The table below lists the gap between filled and empty levels and maximum atomic spin moment of 9 point defects in crystals that contain tin, calculated with r2SCAN in the unnamed code.

```
crystal    crystal structure                                      defect  gap between filled and empty levels (eV)  max. spin moment of an atom (μB)
MgCdSn2O6                 R3                  In-doped, cell of 40 atoms                                     0.000                             0.096
ZnSnF6                   R-3                  Ga-doped, cell of 32 atoms                                     0.000                             0.113
Sr4SnO6                 R-3c                  Sb-doped, cell of 44 atoms                                     0.083                             0.187
Sr2SnO4                 Cmce                   P-doped, cell of 28 atoms                                     0.515                             0.397
HfSn3S8                 R-3m     far pair of P dopants, cell of 48 atoms                                     0.486                             0.465
BaSnP2O8                C2/m                                      25% Si                                     0.267                             0.543
MgGeSnO5                Amm2                   N-doped, cell of 48 atoms                                     2.006                             0.670
HfSn3O8                 C222  Sn vacancy (site 2 of 2), cell of 35 atoms                                     0.660                             0.816
MnSnO3                   R-3         Sn-on-Mn antisite, cell of 40 atoms                                     1.216                             4.155
```

The largest maximum atomic spin moment in the table belonged to the Sn-on-Mn antisite in MnSnO3, at 4.155 μB, and the smallest to In-doped MgCdSn2O6, at 0.096 μB. Crystals with a larger gap between filled and empty levels generally had a larger maximum atomic spin moment as well. The trend did not hold for P-doped Sr2SnO4 compared with BaSnP2O8 with 25% Si. Although P-doped Sr2SnO4 had the larger gap between filled and empty levels (0.515 eV versus 0.267 eV), its maximum atomic spin moment (0.397 μB) was smaller than that of BaSnP2O8 with 25% Si (0.543 μB).